### Films that contain rhodium, calculated work function and density of states near the Fermi level

Given below: work function and density of states near the Fermi level of 6 films that contain rhodium. All values were calculated with optB88-vdW, using CP2K 2026.2. The geometries used here come from a relaxation with r2SCAN.

```
crystal        crystal structure    film  work function (eV)  DOS within 0.2 eV of the Fermi level (states/eV per atom)
Al2RhIr(110)              P4/mmm   8.4 Å                5.26                                                      0.432
TaAl5Rh4(110)             P4/mmm   8.3 Å                4.87                                                      0.485
RhPb2(101)                I4/mcm   8.8 Å                4.12                                                      0.574
RhSn(001)                  P2_13   7.7 Å                4.67                                                      0.617
RhRu2(001)                  C2/m  18.4 Å                5.30                                                      1.107
NbRh(110)                 P4/mmm   4.0 Å                4.38                                                      1.203
```

Range of the work function: from 4.12 eV for RhPb2(101) to 5.30 eV for RhRu2(001). Work function and density of states near the Fermi level appear unrelated in these data. Al2RhIr(110) and RhRu2(001) have nearly the same work function (5.26 eV and 5.30 eV) but clearly different densities of states near the Fermi level: 0.432 states/eV per atom and 1.107 states/eV per atom.